# Table of elastic constant C44, Poisson's ratio and lattice parameter a for crystals of space group R3 that contain oxygen

For 9 crystals of space group R3 that contain oxygen, the elastic constant C44, Poisson's ratio and lattice parameter a given below were calculated with SevenNet-l3i5 using SevenNet.

```
crystal	C44 (GPa)	Poisson's ratio	a (Å)
KNaNb2O6	11.4	0.404	5.721
ZrTiMn2O6	40.1	0.349	5.346
HfTiInCuO6	34.3	0.339	5.306
YGa2InO6	60.3	0.337	5.352
La3ScO6	42.8	0.322	6.017
Li2NbAsO6	15.6	0.315	5.114
LiHfTiBiO6	35.5	0.309	5.532
MgCdGeSnO6	44.1	0.306	5.290
ScGaBi2O6	44.3	0.296	5.666
```

La3ScO6 has the largest lattice parameter a in the table, at 6.017 Å, and Li2NbAsO6 the smallest, at 5.114 Å. No consistent connection between Poisson's ratio and lattice parameter a appears in the table.